For 9 crystals of space group P3m1, we calculated the minimum optical phonon frequency and density with MACE-MPA-0+D3(BJ) in MACE, and the results are collected below.

| crystal | min. optical phonon at Γ (cm⁻¹) | density (g/cm³) |
|---|---|---|
| MgGeN2 | 146.2 | 4.258 |
| WMoTe2Se2 | 18.9 | 8.583 |
| K2NaNb3Se9 | -58.4 | 4.582 |
| AlIn2Sb3 | 22.4 | 5.267 |
| Al2InSb3 | 36.3 | 4.819 |
| SiPbN2 | 109.0 | 6.889 |
| ZrSiC2 | -69.0 | 4.471 |
| TiSn2SeS5 | 24.1 | 4.452 |
| La5AlO9 | -234.9 | 6.393 |

Knowing the density of a crystal in this table tells one little about its minimum optical phonon frequency. MgGeN2 has the highest minimum optical phonon frequency in the table, at 146.2 cm⁻¹, while La5AlO9 has the lowest minimum optical phonon frequency, at -234.9 cm⁻¹. Negative values in the phonon table stand for imaginary frequencies, which means the structure is not stable in this form. It should be kept in mind that this sort of calculation does not establish whether the crystals can be made, and some are purely hypothetical.